### Computed values for crystals that contain tin: density and volume per atom

This table gives calculated values, not measured ones: the density and volume per atom of 13 crystals that contain tin, obtained with PBE in VASP. A note on the mass column. No calculation is needed for it. It comes from the chemical formula alone.

| crystal | structure | mean atomic mass (u) | density (g/cm³) | volume per atom (Å³) |
|---|---|---|---|---|
| SnTe3 | Fd-3m | 125.38 | 3.09 | 67.35 |
| Si2Sn5 | P-6m2 | 92.82 | 3.74 | 41.22 |
| Mg3Sn3N | P3m1 | 63.29 | 4.95 | 21.24 |
| SnSe4 | Im-3m | 86.92 | 5.25 | 27.49 |
| Hf3SnS8 | R-3m | 75.89 | 5.30 | 23.77 |
| Sn3Se2S | P1 | 91.02 | 5.41 | 27.95 |
| Ge5Sn | P6/mmm | 80.31 | 6.02 | 22.15 |
| SnSe2 | Fmmm | 92.22 | 6.32 | 24.25 |
| Zn4SnN | P4/mmm | 65.71 | 6.37 | 17.14 |
| SnH | R-3m | 59.86 | 6.43 | 15.45 |
| Hf2SnS3 | P6/mmm | 95.31 | 6.78 | 23.35 |
| SnPb2O3 | P4/nmm | 96.85 | 7.42 | 21.67 |
| Ta2Al3Sn | P-4m2 | 93.59 | 8.50 | 18.28 |

Start with the extremes. SnTe3 has the largest volume per atom in the table, at 67.35 Å³. SnH has the smallest, at 15.45 Å³. Now compare density and volume per atom. Crystals with a higher density mostly have a smaller volume per atom. This is a tendency, not a strict rule. Here is a case that breaks the rule. SnSe2 has a density of 6.32 g/cm³, Mg3Sn3N one of 4.95 g/cm³. So the density is higher for SnSe2. Its volume per atom is 24.25 Å³, though, and that is larger than 21.24 Å³ for Mg3Sn3N. Compare SnSe2 and Mg3Sn3N. The atoms of SnSe2 take up more room, yet SnSe2 has the higher density. The mean atomic mass settles it: 92.22 u for SnSe2, 63.29 u for Mg3Sn3N. Another exception is SnPb2O3 compared with Zn4SnN. The density of SnPb2O3 is higher (7.42 g/cm³ vs. 6.37 g/cm³). Its volume per atom, however, is larger (21.67 Å³ vs. 17.14 Å³). SnPb2O3 is denser than Zn4SnN, even though its volume per atom is larger. The reason is that its atoms are heavier on average: 96.85 u against 65.71 u. Density is mean atomic mass over volume per atom, so the heavier atoms win.